# Computed maximum atomic spin moment, outward shift of the neighbours, maximum gap near the Fermi level and maximum shift of a host atom of point defects in crystals that contain niobium

Calculated values (r2SCAN, the unnamed code) of the maximum atomic spin moment, outward shift of the neighbours, maximum gap near the Fermi level and maximum shift of a host atom are listed for 7 point defects in crystals that contain niobium.

```
crystal          crystal structure                                             defect  max. spin moment of an atom (μB)  mean outward shift of neighbours (Å)  max. gap near the Fermi level (eV)  max. shift of a host atom (Å)
Cs3NbO8                      I-42m         Cs vacancy (8-fold site), cell of 47 atoms                              0.07                                 0.080                                3.22                          0.152
Ba3MgTaNbO9                   P3m1         Ba vacancy (site 2 of 3), cell of 29 atoms                              0.33                                 0.029                                3.14                          0.094
TaNbAl2O8                       Cm         Al vacancy (site 1 of 2), cell of 35 atoms                              0.67                                 0.145                                3.13                          0.277
K2NbSbO6                      Pmm2                       Sb vacancy, cell of 39 atoms                              0.73                                 0.099                                1.46                          0.173
Ba3Nb2ZnO9                   P-3m1                       Nb vacancy, cell of 29 atoms                              0.88                                 0.243                                1.60                          0.332
Li2TaNbO6                       R3                Li-on-Ta antisite, cell of 40 atoms                              0.92                                 0.082                                2.08                          0.210
Li4Nb3Mn3Te2O16                 Cm  Mn-on-Li antisite (site 4 of 4), cell of 28 atoms                              4.10                                 0.003                                0.84                          0.203
```

The largest maximum gap near the Fermi level belongs to the Cs vacancy in Cs3NbO8, at 3.22 eV. The smallest belongs to the Mn-on-Li antisite in Li4Nb3Mn3Te2O16, at 0.84 eV. The maximum atomic spin moment tends to be smaller where the maximum gap near the Fermi level is larger. This does not hold for the Li-on-Ta antisite in Li2TaNbO6 and the Sb vacancy in K2NbSbO6. The maximum gap near the Fermi level of the Li-on-Ta antisite in Li2TaNbO6, 2.08 eV, exceeds the 1.46 eV of the Sb vacancy in K2NbSbO6, but the maximum atomic spin moment of the Li-on-Ta antisite in Li2TaNbO6 is larger: 0.92 μB against 0.73 μB. The 3 crystals that contain tantalum have a mean maximum gap near the Fermi level of 2.78 eV, the others one of 1.78 eV.